## Electron affinity, ionisation energy and band gap in films with (110) faces

This table gives calculated electron affinity, ionisation energy and band gap of 10 films with (110) faces. The calculations were done with PBEsol+D3(BJ) in SIESTA 5.4.2. Structure relaxation had been done beforehand with PBEsol.

```
crystal        crystal structure                     film  electron affinity (eV)  ionisation energy (eV)  band gap (eV)
SiGeO4(110)               I4_1md                    8.6 Å                    5.43                    8.30            2.9
GeO2(110)                 rutile                    6.3 Å                    6.24                    8.01            1.8
SiO2(110)                 C222_1                   13.1 Å                    4.83                    6.88            2.0
Na3Ag2I5(110)                  –  11 Å, Ag at the surface                    4.33                    6.18            1.9
Na3Li2I5(110)                  –  11 Å, Li at the surface                    2.58                    5.82            3.2
NaI(110)                       –  11 Å, Na at the surface                    2.03                    5.38            3.4
MgS(110)               rock salt                    3.7 Å                    3.00                    5.29            2.3
Na2HF(110)                P4/mmm                    9.4 Å                    0.35                    4.23            3.9
Rb2Na3I5(110)                  –  11 Å, Rb at the surface                    0.47                    4.17            3.7
Sr2Si(110)                  Pnma                    8.6 Å                    1.21                    1.41            0.2
```

GeO2(110) and Na2HF(110) mark the two ends of the range in electron affinity, with 6.24 eV and 0.35 eV. Most crystals with a larger electron affinity also have a higher ionisation energy, with some exceptions. Compare Sr2Si(110) and Na2HF(110). With 1.21 eV, the electron affinity of Sr2Si(110) is larger than the 0.35 eV of Na2HF(110), yet its ionisation energy, 1.41 eV, is lower than 4.23 eV. Splitting the table by whether the crystals contain oxygen gives a mean electron affinity of 5.50 eV for those 3 and 2.00 eV for the others.